# Density of states near the Fermi level and degree of spin polarisation near the Fermi level of selected crystals that contain silicon

For 6 crystals that contain silicon I calculated density of states near the Fermi level and degree of spin polarisation near the Fermi level with PBEsol. The runs were done in GPAW, and the results are in the table.

```
crystal   structure  DOS within 0.2 eV of the Fermi level (states/eV per atom)  degree of spin polarisation (%)
VSi4C5         P3m1                                                      0.250                             10.7
Ni2ReSi     Heusler                                                      1.180                              3.2
VPtSi      P6_3/mmc                                                      0.953                             10.0
CrFe2Si     Heusler                                                      1.438                             98.2
Cr3ReSi4         R3                                                      0.966                              3.1
FeSi         P6/mmm                                                      0.719                             61.4
```

Density of states near the Fermi level and degree of spin polarisation near the Fermi level show no clear relation in this table. The density of states near the Fermi level of CrFe2Si is the highest in the set (1.438 states/eV per atom), and that of VSi4C5 is the lowest (0.250 states/eV per atom).